**Calculated minimum direct gaps for crystals that contain cadmium**

Collected here are 16 crystals that contain cadmium together with their minimum direct gaps, as calculated in VASP with TASK. The geometries were taken from an earlier relaxation with r2SCAN, a method different from the one used here. Unlike the other columns, the mean atomic mass is not calculated but taken from the chemical formula. These results say nothing about whether every crystal listed can be synthesised, and some are known only as computed structures.

| crystal | structure | minimum direct gap (eV) | mean atomic mass (u) |
|---|---|---|---|
| TiCdN2 | P3m1 | 1.31 | 47.07 |
| CdGeN2 | R-3m | 0.38 | 53.26 |
| CdGeP2 | P-4m2 | 0.51 | 61.75 |
| Zn3Cd2SeS4 | I-4m2 | 2.78 | 62.82 |
| HfCdO3 | R-3 | 4.85 | 67.78 |
| Zn3Cd3Se2S4 | P3m1 | 2.73 | 68.30 |
| MgCd2Se2S | P3m1 | 2.06 | 73.19 |
| TaCd2N3 | C2/m | 1.94 | 74.63 |
| BeCd2Se3 | Cc | 2.69 | 78.46 |
| MgCd2Se3 | Cc | 2.82 | 81.01 |
| BeCdTeSe | Pmm2 | 2.28 | 82.00 |
| CdHgO2 | R-3m | 1.41 | 86.25 |
| ZnCdTeSe | Pmm2 | 1.84 | 96.09 |
| Cd2TeSe | I-42d | 1.86 | 107.85 |
| CdTe | zinc blende | 1.91 | 120.00 |
| CdHgTeSe | Pmm2 | 0.58 | 129.89 |

In this table, the minimum direct gap and the mean atomic mass show no clear relation to each other. Among these crystals, CdGeN2 has the smallest minimum direct gap, 0.38 eV, and HfCdO3 the largest, 4.85 eV. A mean minimum direct gap of 1.21 eV belongs to the 3 crystals that contain nitrogen, and one of 2.18 eV to all the others. For TaCd2N3 and CdTe, the minimum direct gaps nearly agree at 1.94 eV and 1.91 eV, while the mean atomic masses, 74.63 u and 120.00 u, are clearly apart.